For 8 films that contain selenium, the table shows the electron affinity, ionisation energy, band gap and mean nearest-neighbour distance. These were obtained from PBEsol calculations in VASP.

| crystal | crystal structure | film | electron affinity (eV) | ionisation energy (eV) | band gap (eV) | mean nearest-neighbour distance (Å) |
|---|---|---|---|---|---|---|
| Pt3SeS2(101) | – | 9 Å, Se at the surface | 5.0 | 5.2 | 0.15 | 2.2822 |
| Ag4TeSe(010) | Pc | 8.7 Å | 4.3 | 4.8 | 0.48 | 2.6134 |
| Ge2TeSe(11-20) | R3m | 10.1 Å | 4.3 | 4.8 | 0.55 | 2.6119 |
| ZnHgSe2(11-20) | P3m1 | 6.2 Å | 4.2 | 5.7 | 1.50 | 2.4537 |
| Zn2TeSe(11-20) | R3m | 8.3 Å | 3.7 | 5.4 | 1.73 | 2.4506 |
| Pb2SeS(11-20) | P3m1 | 5.0 Å | 2.8 | 4.5 | 1.72 | 2.7336 |
| CsRbSe(100) | P4/nmm | 11.5 Å | 1.6 | 3.2 | 1.61 | 3.4277 |
| Li2Se(111) | antifluorite | 10.3 Å | 1.4 | 4.6 | 3.18 | 2.5462 |

Most crystals with a larger mean nearest-neighbour distance have a lower ionisation energy. The rule is not strict. The tendency fails for ZnHgSe2(11-20) and Pt3SeS2(101). Of the two, ZnHgSe2(11-20) has the larger mean nearest-neighbour distance, with 2.4537 Å against 2.2822 Å. But the ionisation energy of ZnHgSe2(11-20) is higher: 5.7 eV against 5.2 eV. The mean nearest-neighbour distance ranges from 2.2822 Å for Pt3SeS2(101) to 3.4277 Å for CsRbSe(100).